The table below lists the maximum shift of a host atom and maximum gap near the Fermi level of 12 point defects in crystals that contain gallium, as calculated with PBE in GPAW.

| crystal | crystal structure | defect | max. shift of a host atom (Å) | max. gap near the Fermi level (eV) |
|---|---|---|---|---|
| AlGa2SbAs2 | Cm | Ga vacancy (site 3 of 4), cell of 23 atoms | 0.574 | 0.220 |
| Ga3AlAs4 | Amm2 | Al vacancy, cell of 31 atoms | 0.224 | 0.266 |
| Ga4SbAs3 | P-43m | Sb vacancy, cell of 31 atoms | 0.321 | 0.327 |
| GaAlAs2 | Cm | Al vacancy (site 3 of 3), cell of 23 atoms | 0.146 | 0.401 |
| ScAlGa4As6 | Cm | H interstitial, cell of 37 atoms | 0.357 | 0.520 |
| ZnGa2Te4 | I-4 | Te-on-Zn antisite, cell of 35 atoms | 0.504 | 0.589 |
| GaCuSeS | I2_12_12_1 | S vacancy, cell of 31 atoms | 0.708 | 0.601 |
| MnGa2S4 | I-4 | Ga vacancy (site 1 of 2), cell of 34 atoms | 0.134 | 0.641 |
| GaAlP2 | R3m | P vacancy (next to 3 Ga and 1 P), cell of 27 atoms | 0.387 | 0.828 |
| AlGaS3 | C2/m | Ga vacancy, cell of 29 atoms | 0.729 | 0.854 |
| Ga2SeS | – | S vacancy, sheet, cell of 31 atoms | 0.476 | 1.035 |
| GaInTeSe | – | Se-on-Te antisite, sheet, cell of 36 atoms | 0.083 | 1.394 |

No tendency linking the maximum gap near the Fermi level to the maximum shift of a host atom could be identified from these data. The maximum shifts of a host atom range from 0.083 Å for the Se-on-Te antisite in GaInTeSe to 0.729 Å for the Ga vacancy in AlGaS3.